**Crystals that contain titanium and their density of states near the Fermi level, formation energy, density and mean nearest-neighbour distance**

We look at the density of states near the Fermi level, formation energy, density and mean nearest-neighbour distance of 19 crystals that contain titanium. The numbers are calculated, not measured. The method is PBE, and the program is the unnamed code.

| crystal | structure | DOS within 0.2 eV of the Fermi level (states/eV per atom) | formation energy (eV/atom) | density (g/cm³) | mean nearest-neighbour distance (Å) |
|---|---|---|---|---|---|
| TiTaO4 | I-4m2 | 0.688 | −2.84 | 6.4 | 2.00 |
| YbTiWO6 | P4mm | 0.744 | −2.70 | 7.0 | 1.95 |
| LiTiO2 | I4_1/amd | 0.316 | −2.63 | 4.1 | 2.03 |
| Hf2TiCN2 | I4/mmm | 0.281 | −1.46 | 10.8 | 2.21 |
| Ti2AlN | P6_3/mmc | 0.477 | −1.17 | 4.3 | 2.27 |
| Ti3Co3SiGe2 | P-6 | 0.800 | −0.66 | 6.7 | 2.42 |
| TiPt3Si4 | Pm | 0.568 | −0.61 | 10.0 | 2.46 |
| TiNbAl2Ni4 | R-3m | 0.840 | −0.53 | 6.8 | 2.55 |
| HfTiSi4 | F222 | 0.346 | −0.51 | 6.1 | 2.59 |
| TiSnPb2Se6 | Pmm2 | 0.146 | −0.51 | 5.7 | 2.60 |
| TiH2 | fluorite | 0.584 | −0.49 | 3.8 | 1.92 |
| HfTiNb3Ru5 | Pm | 0.685 | −0.43 | 10.5 | 2.67 |
| Y3Ti3Al2C2 | P4mm | 0.709 | −0.36 | 4.3 | 2.36 |
| ZrTi2Ta2Si5 | R3m | 0.573 | −0.34 | 6.6 | 2.57 |
| TiNbGe4 | Amm2 | 0.566 | −0.30 | 7.2 | 2.65 |
| TiCo | WC type | 1.409 | −0.02 | 6.5 | 2.52 |
| TiMo | R-3m | 1.303 | 0.18 | 7.3 | 2.70 |
| TiSi3SnC3 | P3m1 | 0.309 | 0.34 | 4.2 | 2.01 |
| TiV3SnC3 | P3m1 | 0.823 | 0.49 | 5.2 | 2.06 |

In this table, knowing the density of states near the Fermi level of a crystal tells us little about its formation energy. Compare TiTaO4 with HfTiNb3Ru5. The density of states near the Fermi level is almost equal, 0.688 states/eV per atom against 0.685 states/eV per atom. The formation energy, however, is −2.84 eV/atom against −0.43 eV/atom.